For 8 point defects in crystals that contain lead we calculated the defect formation energy and maximum gap near the Fermi level with PBE+D3(BJ), using GPAW, and the results are collected in the following table.

```
crystal     crystal structure                                             defect  defect formation energy (eV)  max. gap near the Fermi level (eV)
PbBi4Te7                P-3m1  Pb-on-Te antisite (site 4 of 4), cell of 36 atoms                           1.9                                 0.2
ZnPbTeSe                  R3m                Te-on-Pb antisite, cell of 28 atoms                           1.2                                 0.4
MgPbI4                  P-3m1         I vacancy (next to 3 Pb), cell of 23 atoms                           2.5                                 1.3
MgPb3I8                  P2/m         Pb vacancy (site 2 of 2), cell of 23 atoms                           3.3                                 2.6
SnPb2I4Br2               P3m1          I vacancy (site 2 of 4), cell of 35 atoms                           2.7                                 1.3
PbI2                   P6_3mc          I vacancy (site 1 of 4), cell of 35 atoms                           1.3                                 1.1
PbF4                   I4/mmm          F vacancy (2-fold site), cell of 24 atoms                           0.5                                 1.6
CdPbI4                   P3m1                Cd-on-Pb antisite, cell of 24 atoms                           0.2                                 1.9
```

Of the crystals in the table, the Pb vacancy in MgPb3I8 has the largest maximum gap near the Fermi level, at 2.6 eV, and the Pb-on-Te antisite in PbBi4Te7 has the smallest maximum gap near the Fermi level, at 0.2 eV. We see no clear link between the maximum gap near the Fermi level and the defect formation energy among these crystals. We treat the defects as neutral and take their energies relative to the pure elements, with which the atoms are exchanged.